Crystals that contain phosphorus: effective electron mass, elastic constant C13, shear modulus and elastic constant C11

The table below lists the effective electron mass, elastic constant C13, shear modulus and elastic constant C11 of 12 crystals that contain phosphorus, all calculated with PBE in the unnamed plane-wave code.

| crystal | structure | electron mass (mₑ) | C13 (GPa) | shear modulus (GPa) | C11 (GPa) |
|---|---|---|---|---|---|
| B2PN | P3m1 | 0.421 | 55.9 | 184.17 | 442 |
| GaBP2 | P3m1 | 0.322 | 35.8 | 78.59 | 204 |
| GaP | wurtzite | 0.179 | 30.2 | 50.58 | 150 |
| Al5AsP4 | R3m | 0.334 | 40.2 | 45.47 | 148 |
| Al5As2P3 | R3m | 0.335 | 38.2 | 43.98 | 143 |
| Ga2AsP | P-4m2 | 0.053 | 47.0 | 45.81 | 138 |
| Al2Ga3As4P | R3m | 0.065 | 30.6 | 42.02 | 129 |
| Al4SbAsP2 | R3m | 0.344 | 34.0 | 39.21 | 126 |
| Ga2In3P5 | I-4m2 | 0.060 | 48.5 | 37.11 | 121 |
| YAlP2 | P3m1 | 0.179 | 48.1 | 8.07 | 84 |
| GaPO4 | I-4 | 0.572 | 22.6 | 19.89 | 59 |
| K4ZnAsP | R3m | 0.254 | 6.8 | 7.92 | 29 |

The table spans shear modulus values from 7.92 GPa for K4ZnAsP up to 184.17 GPa for B2PN. Crystals with a higher shear modulus tend to have a higher elastic constant C11 as well, though there are exceptions. Exceptions exist. Take Ga2AsP: its shear modulus, 45.81 GPa, is higher than that of Al5AsP4, 45.47 GPa. Yet its elastic constant C11, 138 GPa, is lower than that of Al5AsP4, 148 GPa.